**Crystals that contain gallium compared by band gaps**

Values of band gaps were computed with RPBE in GPAW for 16 crystals that contain gallium. They are listed below. The crystal structures had been relaxed with PBE before these calculations. Values of the mean atomic mass follow from the composition and were not obtained from the calculations.

| crystal | structure | mean atomic mass (u) | band gap (eV) |
|---|---|---|---|
| Y3Al3Ga2N8 | P3m1 | 37.4 | 1.575 |
| YScGaInN4 | Pmm2 | 46.8 | 1.634 |
| Be2GaN2Cl | P-6m2 | 25.2 | 0.727 |
| Ga6As4PN | Cm | 63.6 | 0.000 |
| GaAlSb2 | P-4m2 | 85.1 | 0.487 |
| LiGaS2 | P3m1 | 35.2 | 0.000 |
| GaInN2 | R3m | 53.1 | 0.151 |
| Ga5In3Sb8 | P3m1 | 104.2 | 0.000 |
| GaIn3O6 | R3 | 51.0 | 1.238 |
| Al5GaN6 | P3m1 | 24.1 | 3.415 |
| GaAlSb2 | P3m1 | 85.1 | 0.159 |
| GaSb | zinc blende | 95.7 | 0.000 |
| Ga4As3P | I-42m | 66.8 | 0.660 |
| AlGaInN3 | P3m1 | 42.3 | 0.625 |
| GaAsO4 | P3_121 | 34.8 | 3.235 |
| GaCoCuAs | Pmn2_1 | 66.8 | 0.000 |

Crystals with a higher mean atomic mass mostly have a smaller band gap. This does not hold for Ga4As3P and LiGaS2: Ga4As3P has the higher mean atomic mass of the two, 66.8 u compared with 35.2 u, while its band gap of 0.660 eV is larger than the 0.000 eV of LiGaS2. GaAlSb2 (P-4m2) and Ga6As4PN form another exception. Although GaAlSb2 (P-4m2) has a higher mean atomic mass than Ga6As4PN (85.1 u and 63.6 u), the band gap of GaAlSb2 (P-4m2) (0.487 eV) is larger than that of Ga6As4PN (0.000 eV). Although LiGaS2 and GaAsO4 are close in mean atomic mass, at 35.2 u and 34.8 u, their band gap values of 0.000 eV and 3.235 eV are clearly different.